**Computed maximum gap near the Fermi level and maximum shift of a host atom for point defects in crystals that contain chlorine**

For 12 point defects in crystals that contain chlorine, the maximum gap near the Fermi level and maximum shift of a host atom given here were obtained from PBEsol calculations carried out with VASP.

| crystal | crystal structure | defect | max. gap near the Fermi level (eV) | max. shift of a host atom (Å) |
|---|---|---|---|---|
| Ca2AsCl | P3m1 | Cl vacancy, cell of 35 atoms | 0.7 | 0.07 |
| Sr4CaCl10 | Immm | Ca-on-Sr antisite (site 2 of 2), cell of 30 atoms | 5.1 | 0.07 |
| LiAg2BrCl2 | P3m1 | Li vacancy, cell of 23 atoms | 1.7 | 0.12 |
| Cs2LiInCl6 | Fm-3m | Cs vacancy, cell of 29 atoms | 2.9 | 0.13 |
| KCdCl3 | cubic perovskite | Cl vacancy, cell of 39 atoms | 1.6 | 0.43 |
| Cs2Ge2Br3Cl3 | Cm | Cl vacancy (1-fold site), cell of 29 atoms | 0.5 | 0.58 |
| K4ICl3 | Pm-3m | O interstitial, cell of 33 atoms | 2.6 | 0.71 |
| AlCl3 | – | Al vacancy, sheet, cell of 31 atoms | 2.7 | 0.73 |
| Cs2ScAgCl6 | Fm-3m | Ag-on-Cs antisite, cell of 30 atoms | 3.0 | 0.84 |
| SrLa2P2Cl2 | Cc | La vacancy (site 2 of 2), cell of 27 atoms | 0.9 | 0.91 |
| NaClO4 | Cmcm | Cl vacancy, cell of 35 atoms | 2.3 | 1.04 |
| BaClF | P4/nmm | Ba interstitial, cell of 25 atoms | 3.8 | 2.04 |

Among the entries, the Ca-on-Sr antisite in Sr4CaCl10 has the largest maximum gap near the Fermi level at 5.1 eV, while the Cl vacancy in Cs2Ge2Br3Cl3 has the smallest, at 0.5 eV. Across these entries, the maximum gap near the Fermi level does not follow the maximum shift of a host atom in any recognizable way.